Values of maximum gap near the Fermi level and maximum atomic spin moment are given for 10 point defects in crystals that contain oxygen. All were obtained from PBEsol calculations performed with CP2K 2026.2. The structures used here had been relaxed previously with a separate method, HSE06.

```
crystal,crystal structure,defect,max. gap near the Fermi level (eV),max. spin moment of an atom (μB)
SrTiO3,I4/mcm,"C-doped, cell of 40 atoms",0.8,1.522
LaVO4,P2_1/c,"W-doped, cell of 24 atoms",3.1,0.879
Nb2O5,C2/c,"Zr-doped, cell of 28 atoms",2.5,0.640
TiO2,I4_1/amd,"Bi-doped, cell of 30 atoms",1.2,0.251
MgO,rock salt,12.5% Nb,4.1,2.948
HfO2,P2_1/c,"Br-doped, cell of 24 atoms",3.0,0.459
Sr2Hf3O8,C2/m,"P-doped, cell of 26 atoms",2.1,0.829
Y2O3,C2/m,"Sn-doped, cell of 30 atoms",1.7,0.581
ZrSiO4,I4_1/amd,"B-doped, cell of 48 atoms",4.2,0.238
Al2O3,Pbcn,"Sn-doped, cell of 40 atoms",3.4,0.761
```

The maximum atomic spin moment ranges from 0.238 μB for B-doped ZrSiO4 to 2.948 μB for MgO with 12.5% Nb. In this table the maximum atomic spin moment and the maximum gap near the Fermi level show no clear relation.